For this report, the lattice parameter c, density and lattice parameter b of 13 crystals of space group Cmmm that contain nitrogen were calculated with r2SCAN+SOC using the unnamed plane-wave code, and the results are collected in the following table. The column for mean atomic mass follows from the formula alone and is therefore not a calculated result.

| crystal | c (Å) | density (g/cm³) | mean atomic mass (u) | b (Å) |
|---|---|---|---|---|
| Hf4CN3 | 3.22 | 13.516 | 96.00 | 9.1017 |
| Sc3InN4 | 3.22 | 5.425 | 38.21 | 9.1102 |
| ZrHf2N | 3.20 | 10.892 | 115.55 | 9.0677 |
| Zr4CN3 | 3.27 | 7.060 | 52.37 | 9.2356 |
| Sc3AlN4 | 3.11 | 4.246 | 27.23 | 8.8337 |
| Hf2NbN | 3.09 | 11.752 | 115.97 | 8.9597 |
| Ti4CN3 | 3.00 | 5.290 | 30.69 | 8.5203 |
| ZrTi3N4 | 3.07 | 5.938 | 36.36 | 8.6660 |
| Hf2TaN | 3.07 | 14.181 | 137.98 | 8.8951 |
| Sc3GaN4 | 3.13 | 4.949 | 32.58 | 8.9745 |
| Hf2TiN | 3.13 | 10.631 | 104.71 | 9.1498 |
| ZrMo3N4 | 3.38 | 8.596 | 54.39 | 8.6537 |
| ZrHfN | 3.27 | 9.982 | 94.57 | 7.6660 |

For these crystals, the mean atomic mass and the lattice parameter b vary without any clear connection to each other.